This entry records maximum gap near the Fermi level, distance to the site's neighbours and change in volume per atom for 16 point defects in crystals that contain selenium. None of the values are measured: each comes from a PBE+D3(BJ) calculation in GPAW 26.7.0.

| crystal | crystal structure | defect | max. gap near the Fermi level (eV) | mean distance to neighbours (Å) | change in volume (%) |
|---|---|---|---|---|---|
| Al4SeS3 | P3m1 | Pb-doped, cell of 32 atoms | 0.736 | 2.92 | -0.88 |
| GaIn3Se4 | P3m1 | 6.25% Sb, −2% biaxial strain in the (0001) plane | 0.438 | 2.84 | 1.05 |
| GaSe | P6_3/mmc | I-doped, +2.4% biaxial strain in the (0001) plane, cell of 32 atoms | 0.365 | 2.80 | 0.14 |
| Ga2In2SeS3 | P3m1 | Br-doped, cell of 32 atoms | 0.633 | 2.78 | 0.96 |
| WMoSe2S2 | P3m1 | I-doped, +1.5% biaxial strain in the (0001) plane, cell of 24 atoms | 0.529 | 2.77 | 1.79 |
| MoSeS | P3m1 | I-doped, cell of 36 atoms | 0.421 | 2.77 | 0.97 |
| Se | P3_121 | 3.7% Br | 0.219 | 2.71 | 0.73 |
| MoSe2 | P6_3/mmc | Te-doped, cell of 24 atoms | 0.692 | 2.69 | 1.50 |
| HfSe2 | CdI2 type | Cl-doped, cell of 27 atoms | 0.397 | 2.69 | -0.93 |
| GaIn3Se2S2 | R3m | As-doped, cell of 32 atoms | 0.315 | 2.61 | -0.76 |
| Ga2TeSe | R3m | 14.3% Cl, −1% biaxial strain in the (0001) plane | 0.466 | 2.60 | -0.17 |
| SnSeS | P3m1 | 11.1% P, +0.75% biaxial strain in the (0001) plane | 0.426 | 2.60 | -3.08 |
| WSe2 | P6_3/mmc | 12.5% Ta, +0.8% biaxial strain in the (0001) plane | 0.728 | 2.56 | -0.71 |
| Mo4SeS7 | Pm | 7.14% As | 0.384 | 2.52 | -0.38 |
| GaInSe2 | P-3m1 | 12.5% Fe, −1.2% biaxial strain in the (0001) plane | 0.231 | 2.43 | -0.99 |
| WSeS | P3m1 | Mo-doped, cell of 36 atoms | 0.714 | 2.42 | -0.06 |

- The largest maximum gap near the Fermi level in the table belongs to Pb-doped Al4SeS3 (0.736 eV), and the smallest to Se with 3.7% Br (0.219 eV).
- No obvious pattern links the change in volume per atom of these crystals to their maximum gap near the Fermi level.
- With a change in volume per atom of 0.96 %, Br-doped Ga2In2SeS3 is very near I-doped MoSeS at 0.97 %. The maximum gap near the Fermi level is another matter: 0.633 eV against 0.421 eV.